## Calculated outward shift of the neighbours, maximum shift of a host atom and defect formation energy of point defects in crystals that contain platinum

For 6 point defects in crystals that contain platinum, the outward shift of the neighbours, maximum shift of a host atom and defect formation energy were calculated with PET-OMat-S in UPET 0.3.1. The results are given in the following table.

```json
[
  {"crystal": "AuPt7", "crystal structure": "Fm-3m", "defect": "Pt vacancy (next to 12 Pt), cell of 31 atoms", "mean outward shift of neighbours (Å)": -0.07, "max. shift of a host atom (Å)": 0.065, "defect formation energy (eV)": 1.22},
  {"crystal": "HfPtBi", "crystal structure": "I4mm", "defect": "Hf-on-Bi antisite, cell of 27 atoms", "mean outward shift of neighbours (Å)": -0.09, "max. shift of a host atom (Å)": 0.192, "defect formation energy (eV)": -0.65},
  {"crystal": "Zr2TiPtSi4", "crystal structure": "Pm", "defect": "Pt-on-Si antisite (next to 2 Pt, 3 Si, 1 Ti and 4 Zr), cell of 32 atoms", "mean outward shift of neighbours (Å)": 0.05, "max. shift of a host atom (Å)": 0.204, "defect formation energy (eV)": -0.97},
  {"crystal": "Pt4Bi7Sb", "crystal structure": "R3", "defect": "Sb-on-Pt antisite (next to 6 Bi), cell of 24 atoms", "mean outward shift of neighbours (Å)": 0.22, "max. shift of a host atom (Å)": 0.227, "defect formation energy (eV)": 1.29},
  {"crystal": "PdPtGe", "crystal structure": "Pm", "defect": "Pt-on-Pd antisite (site 3 of 3), cell of 27 atoms", "mean outward shift of neighbours (Å)": 0.00, "max. shift of a host atom (Å)": 0.039, "defect formation energy (eV)": 0.21},
  {"crystal": "PtSnTeSe2S", "crystal structure": "–", "defect": "Sn-on-Te antisite, sheet, cell of 36 atoms", "mean outward shift of neighbours (Å)": 0.09, "max. shift of a host atom (Å)": 0.288, "defect formation energy (eV)": 0.79}
]
```

The data indicate that outward shift of the neighbours and maximum shift of a host atom tend to increase together. A larger outward shift of the neighbours is mostly accompanied by a larger maximum shift of a host atom. The tendency is not followed by the Pt-on-Pd antisite in PdPtGe and the Hf-on-Bi antisite in HfPtBi. Here the Pt-on-Pd antisite in PdPtGe has the larger outward shift of the neighbours, 0.00 Å compared with −0.09 Å, while its maximum shift of a host atom of 0.039 Å is smaller than the value of 0.192 Å for the Hf-on-Bi antisite in HfPtBi. At 0.288 Å, the maximum shift of a host atom of the Sn-on-Te antisite in PtSnTeSe2S is the largest in this set. That of the Pt-on-Pd antisite in PdPtGe, at 0.039 Å, is the smallest. Only neutral defects are considered here. Atoms added or removed are exchanged with the pure elements.